Table of bulk modulus, mean nearest-neighbour distance and density for crystals of space group Pmm2

This table covers 8 crystals of space group Pmm2. The bulk modulus, mean nearest-neighbour distance and density shown for each were calculated with GFN1-xTB, with tblite as the code.

```
crystal,bulk modulus (GPa),mean nearest-neighbour distance (Å),density (g/cm³)
TaWMo2Se8,51.1,2.54,8.622
VW2MoS8,52.5,2.39,6.395
TiW2MoS8,55.5,2.40,6.207
In3As2P,57.6,2.60,5.283
In3AsP2,62.5,2.59,4.929
In6AsP5,65.0,2.59,4.738
Al2InAuP4,74.1,2.40,4.501
Si5Sn3,74.7,2.48,4.046
```

Here the ranking by density is the ranking by bulk modulus in reverse, without a single exception. For the bulk modulus, the range runs from 51.1 GPa for TaWMo2Se8 up to 74.7 GPa for Si5Sn3.